Values of Fermi velocity and density of states near the Fermi level for 13 crystals with the fluorite structure follow. They were calculated with PBE in CP2K. The structures used here were relaxed with PBEsol in advance.

```
crystal  mean Fermi velocity (×10⁵ m/s)  DOS within 0.2 eV of the Fermi level (states/eV per atom)
CoW2                                3.7                                                        1.4
NiMo2                               3.6                                                        1.3
NbO2                                1.9                                                        1.1
RuGe2                               4.6                                                        0.8
TiH2                                1.9                                                        0.6
CrH2                                3.6                                                        0.5
IrO2                                4.6                                                        0.5
RhO2                                4.6                                                        0.5
CoSi2                               7.5                                                        0.3
NiSi2                               6.6                                                        0.3
LaH2                                5.5                                                        0.3
ScH2                                5.7                                                        0.2
LuH2                                7.3                                                        0.2
```

In most cases a crystal with a higher Fermi velocity has a lower density of states near the Fermi level. CoW2 is an exception: its Fermi velocity is higher than that of TiH2 (3.7 ×10⁵ m/s against 1.9 ×10⁵ m/s), yet its density of states near the Fermi level is higher (1.4 states/eV per atom against 0.6 states/eV per atom). Averaged over the 5 crystals that contain hydrogen, the density of states near the Fermi level is 0.4 states/eV per atom. Over the others it is 0.8 states/eV per atom.